# Effective hole mass and minimum direct gap of crystals of space group I4/mmm

This table holds effective hole mass and minimum direct gap for 8 crystals of space group I4/mmm. The values come from PBEsol calculations in VASP 6.6.1. Before these calculations, each structure was relaxed with PBE.

| crystal | hole mass (mₑ) | minimum direct gap (eV) |
|---|---|---|
| Ca3Br4F2 | 1.998 | 4.1 |
| Sr4Hf3O10 | 1.374 | 3.8 |
| Ca3Zr2O7 | 1.367 | 3.4 |
| Mg4ZnO5 | 0.845 | 3.3 |
| Zr2Pb3O7 | 0.551 | 2.0 |
| Li4AgBr5 | 0.508 | 3.2 |
| TaNbAl2Pb4O12 | 0.465 | 1.2 |
| Sr4Sb2O | 0.260 | 1.1 |

Minimum direct gap and effective hole mass mostly rise together here. Li4AgBr5 runs against this: its minimum direct gap is larger than that of Zr2Pb3O7 (3.2 eV against 2.0 eV), but its effective hole mass is smaller (0.508 mₑ against 0.551 mₑ). The largest minimum direct gap belongs to Ca3Br4F2, the smallest to Sr4Sb2O.